# Table of effective hole mass and band gap for crystals that contain bromine

This table holds calculated values for 8 crystals that contain bromine. It gives their effective hole mass and band gap. r2SCAN in GPAW was used. The structures come from an earlier relaxation with PBE+D3(BJ).

```
crystal	hole mass (mₑ)	band gap (eV)
BiBrO (P4/nmm)	1.0	2.5
Al2Se2BrCl (Pmm2)	0.5	1.6
LiScBr4 (Cmmm)	1.3	2.4
CdHgBr4 (P-4m2)	0.8	2.2
LiAlBr4 (Cmmm)	1.1	3.0
Mg2IBr3 (P3m1)	0.6	3.8
LiInBr4 (Cmmm)	1.2	2.0
LiGaBr4 (Cmmm)	1.1	1.5
```

The largest value of the band gap is 3.8 eV, for Mg2IBr3. The smallest is 1.5 eV, for LiGaBr4. In this table, the band gap does not follow the effective hole mass in any clear way. Consider LiAlBr4 3.0 eV, LiGaBr4 1.5 eV, LiInBr4 2.0 eV. One element goes down a group from each crystal to the next. The band gap does not change in one direction.